## Table of mean nearest-neighbour distance and work function for films that contain zirconium

The table lists the mean nearest-neighbour distance and work function of 11 films that contain zirconium, calculated with PBE in VASP.

```
crystal            crystal structure                    film  mean nearest-neighbour distance (Å)  work function (eV)
ZrTi4N5(001)                    Immm                  15.3 Å                                2.083                3.01
ZrHfCN(11-20)                   P3m1                   4.8 Å                                2.128                3.41
ZrHfN(010)                      Cmmm                   7.7 Å                                2.221                3.31
Zr5HfN6(100)                    C2/m                  20.7 Å                                2.256                2.19
ZrSi(001)                       Cmcm                   5.7 Å                                2.562                3.79
ZrSiS(100)                    P4/nmm                   8.9 Å                                2.570                4.46
Zr2Rh2BiSb(11-20)                R3m                   6.8 Å                                2.689                3.94
ZrTa(0001)                         –  8 Å, Ta at the surface                                2.817                4.33
ZrWTe8(100)                     P422                  13.2 Å                                2.868                4.74
Zr2Ag(001)                    I4/mmm                  12.1 Å                                3.010                3.73
Zr3Al(111)                         –  8 Å, Al at the surface                                3.020                4.01
```

There is a tendency for the mean nearest-neighbour distance to be larger when the work function is larger. ZrSiS(100) and Zr2Ag(001) run counter to this tendency. The work function of ZrSiS(100) (4.46 eV) exceeds that of Zr2Ag(001) (3.73 eV), whereas the mean nearest-neighbour distance of ZrSiS(100) (2.570 Å) is smaller than that of Zr2Ag(001) (3.010 Å). ZrHfCN(11-20) is another exception: it has the larger work function (3.41 eV against 2.19 eV for Zr5HfN6(100)), yet its mean nearest-neighbour distance is smaller (2.128 Å against 2.256 Å). For the 4 entries that contain nitrogen, the mean work function comes to 2.98 eV. The other entries average 4.14 eV.